Listed below are 17 crystals of three elements together with their volume per atom and density, as calculated with PET-MAD-S 1.6 in UPET. The mean atomic mass column needs no calculation, since it is fixed by the formula of each crystal.

```json
[
  {"crystal": "SiGe2Sn", "structure": "I-42d", "mean atomic mass (u)": 73.01, "volume per atom (Å³)": 24.73, "density (g/cm³)": 4.902},
  {"crystal": "Ga2Pt6Ge", "structure": "P-6", "mean atomic mass (u)": 153.62, "volume per atom (Å³)": 15.41, "density (g/cm³)": 16.559},
  {"crystal": "HfTi5Si6", "structure": "Pmmm", "mean atomic mass (u)": 48.86, "volume per atom (Å³)": 14.99, "density (g/cm³)": 5.414},
  {"crystal": "Ga3As2P", "structure": "P6_3mc", "mean atomic mass (u)": 65.00, "volume per atom (Å³)": 21.94, "density (g/cm³)": 4.920},
  {"crystal": "Sn3Se2S", "structure": "P-3m1", "mean atomic mass (u)": 91.02, "volume per atom (Å³)": 26.50, "density (g/cm³)": 5.705},
  {"crystal": "AgAuSn", "structure": "R3m", "mean atomic mass (u)": 141.18, "volume per atom (Å³)": 20.40, "density (g/cm³)": 11.494},
  {"crystal": "BaSr3S4", "structure": "Pm-3m", "mean atomic mass (u)": 66.05, "volume per atom (Å³)": 29.14, "density (g/cm³)": 3.764},
  {"crystal": "Ga2SbN", "structure": "Cm", "mean atomic mass (u)": 68.80, "volume per atom (Å³)": 18.58, "density (g/cm³)": 6.151},
  {"crystal": "GaIn7As8", "structure": "Pm", "mean atomic mass (u)": 92.05, "volume per atom (Å³)": 27.69, "density (g/cm³)": 5.520},
  {"crystal": "Cs3Ag2Cl5", "structure": "P4/mmm", "mean atomic mass (u)": 79.17, "volume per atom (Å³)": 28.32, "density (g/cm³)": 4.641},
  {"crystal": "ZnIr2Si2", "structure": "P-3m1", "mean atomic mass (u)": 101.20, "volume per atom (Å³)": 14.61, "density (g/cm³)": 11.501},
  {"crystal": "HfRu2N3", "structure": "P-3m1", "mean atomic mass (u)": 70.44, "volume per atom (Å³)": 10.15, "density (g/cm³)": 11.520},
  {"crystal": "TiTaSi4", "structure": "P2_1/m", "mean atomic mass (u)": 56.86, "volume per atom (Å³)": 14.32, "density (g/cm³)": 6.593},
  {"crystal": "InCu2Au", "structure": "F-43m", "mean atomic mass (u)": 109.72, "volume per atom (Å³)": 15.57, "density (g/cm³)": 11.698},
  {"crystal": "TaSeN", "structure": "P2_1/c", "mean atomic mass (u)": 91.31, "volume per atom (Å³)": 14.71, "density (g/cm³)": 10.310},
  {"crystal": "Al3Ga2Sb5", "structure": "C2", "mean atomic mass (u)": 82.92, "volume per atom (Å³)": 29.31, "density (g/cm³)": 4.698},
  {"crystal": "Al2NiRu", "structure": "P4/mmm", "mean atomic mass (u)": 53.43, "volume per atom (Å³)": 12.60, "density (g/cm³)": 7.039}
]
```

In this set, no crystal exceeds Al3Ga2Sb5 in volume per atom (29.31 Å³), and none falls below HfRu2N3 (10.15 Å³). On the whole, the density is lower in crystals whose volume per atom is larger, although not in every case. One exception is Ga2Pt6Ge: its volume per atom of 15.41 Å³ is larger than that of Al2NiRu (12.60 Å³), but its density, 16.559 g/cm³, is higher than the 7.039 g/cm³ of Al2NiRu. Why is Ga2Pt6Ge denser than Al2NiRu when its volume per atom is larger? Its atoms are heavier on average, 153.62 u against 53.43 u, and since density is mass over volume, that settles it. The 3 crystals that contain nitrogen have a mean volume per atom of 14.48 Å³, the others one of 21.11 Å³.